**Data brief: band gap and mean nearest-neighbour distance of single layers**

Below are band gap and mean nearest-neighbour distance of 11 single layers. None of the values is measured. They were computed in VASP with PBE.

```
crystal    band gap (eV)  mean nearest-neighbour distance (Å)
GaSnSbSe4           0.35                               2.7949
CuPt3Se4            0.00                               2.4663
Ga5InS6             2.19                               2.3728
Ge6Te5S             0.97                               2.6435
Hf2Te2SeS           0.00                               2.6837
Ga6Te5Se            1.51                               2.5700
HfS3                1.16                               2.3383
CaI2                3.92                               3.1629
Nb2PdSe5S           0.00                               2.5153
NbWSe2S2            0.00                               2.4735
Au2TeSe2            0.00                               2.6848
```

At the top of the mean nearest-neighbour distance range is CaI2, with 3.1629 Å. At the bottom is HfS3, with 2.3383 Å. Knowing the band gap of a crystal here says little about its mean nearest-neighbour distance.